### Calculated effective hole mass and effective electron mass of crystals that contain aluminium

The effective hole mass and effective electron mass shown here for 10 crystals that contain aluminium come from PBE+D3(BJ) calculations run in PySCF 2.15.1. All geometries were relaxed with PBEsol first, and the values here were calculated on those. The mean atomic mass is taken from the formula rather than from the calculations.

| crystal | structure | hole mass (mₑ) | electron mass (mₑ) | mean atomic mass (u) |
|---|---|---|---|---|
| Al3GaSb4 | P-4m2 | 0.14 | 0.1 | 79.71 |
| AlSb | zinc blende | 0.18 | 0.3 | 74.37 |
| Al4Sb3As | P-43m | 0.18 | 0.2 | 68.52 |
| Al4SbAs3 | P-43m | 0.21 | 0.2 | 56.81 |
| GaAl3As4 | P-4m2 | 0.20 | 0.1 | 56.29 |
| Al4SbAs2P | R3m | 0.27 | 0.3 | 51.31 |
| Al2AsP | R3m | 0.28 | 0.3 | 39.96 |
| GaAlN2 | P-4m2 | 0.52 | 0.3 | 31.18 |
| AlP | wurtzite | 0.44 | 0.3 | 28.98 |
| AlN | wurtzite | 0.68 | 0.3 | 20.49 |

In most cases, the crystals with a larger effective hole mass show a lower mean atomic mass. Al4SbAs3 and GaAl3As4 go against the trend. With 0.21 mₑ against 0.20 mₑ, Al4SbAs3 has the larger effective hole mass, yet its mean atomic mass of 56.81 u is higher than the 56.29 u of GaAl3As4. For the 5 crystals that contain antimony, the mean effective hole mass comes to 0.20 mₑ. The remaining crystals average 0.42 mₑ.